Using Quantum ESPRESSO with PBE, the surface energy, mean nearest-neighbour distance and density of states near the Fermi level were calculated for 11 films with (100) faces. The table shows the results.

```json
[
  {"crystal": "CaMn2Pb2(100)", "crystal structure": "I4/mmm", "film": "9.0 Å", "surface energy (J/m²)": 0.68, "mean nearest-neighbour distance (Å)": 2.91, "DOS within 0.2 eV of the Fermi level (states/eV per atom)": 0.88},
  {"crystal": "Au3Bi(100)", "crystal structure": "Pmmn", "film": "7.0 Å", "surface energy (J/m²)": 0.69, "mean nearest-neighbour distance (Å)": 2.83, "DOS within 0.2 eV of the Fermi level (states/eV per atom)": 0.44},
  {"crystal": "Ag3Pd(100)", "crystal structure": "Pnnm", "film": "5.0 Å", "surface energy (J/m²)": 0.87, "mean nearest-neighbour distance (Å)": 2.81, "DOS within 0.2 eV of the Fermi level (states/eV per atom)": 0.35},
  {"crystal": "LaCoSi(100)", "crystal structure": "P4/nmm", "film": "6.1 Å", "surface energy (J/m²)": 1.18, "mean nearest-neighbour distance (Å)": 2.48, "DOS within 0.2 eV of the Fermi level (states/eV per atom)": 0.91},
  {"crystal": "Fe2CoNi(100)", "crystal structure": "I4/mmm", "film": "7.3 Å", "surface energy (J/m²)": 2.38, "mean nearest-neighbour distance (Å)": 2.48, "DOS within 0.2 eV of the Fermi level (states/eV per atom)": 1.20},
  {"crystal": "Pt2SiGe(100)", "crystal structure": "Pmn2_1", "film": "3.7 Å", "surface energy (J/m²)": 0.85, "mean nearest-neighbour distance (Å)": 2.46, "DOS within 0.2 eV of the Fermi level (states/eV per atom)": 0.49},
  {"crystal": "LaIr2Si2(100)", "crystal structure": "I4/mmm", "film": "4.1 Å", "surface energy (J/m²)": 1.75, "mean nearest-neighbour distance (Å)": 2.45, "DOS within 0.2 eV of the Fermi level (states/eV per atom)": 0.71},
  {"crystal": "VNi2(100)", "crystal structure": "Immm", "film": "5.1 Å", "surface energy (J/m²)": 2.65, "mean nearest-neighbour distance (Å)": 2.42, "DOS within 0.2 eV of the Fermi level (states/eV per atom)": 1.60},
  {"crystal": "Zr4TiC5(100)", "crystal structure": "C2/m", "film": "9.5 Å", "surface energy (J/m²)": 3.55, "mean nearest-neighbour distance (Å)": 2.17, "DOS within 0.2 eV of the Fermi level (states/eV per atom)": 0.49},
  {"crystal": "Nb4CN2(100)", "crystal structure": "I4/mmm", "film": "11.1 Å", "surface energy (J/m²)": 1.59, "mean nearest-neighbour distance (Å)": 2.13, "DOS within 0.2 eV of the Fermi level (states/eV per atom)": 0.51},
  {"crystal": "Ta4WC5(100)", "crystal structure": "I4/m", "film": "7.1 Å", "surface energy (J/m²)": 2.02, "mean nearest-neighbour distance (Å)": 2.09, "DOS within 0.2 eV of the Fermi level (states/eV per atom)": 0.34}
]
```

The mean nearest-neighbour distance ranges from 2.09 Å for Ta4WC5(100) to 2.91 Å for CaMn2Pb2(100). In most cases, a crystal with a higher surface energy has a smaller mean nearest-neighbour distance. The tendency does not hold for Fe2CoNi(100) and Nb4CN2(100): Fe2CoNi(100) has the higher surface energy, 2.38 J/m² against 1.59 J/m², but a larger mean nearest-neighbour distance, 2.48 Å against 2.13 Å.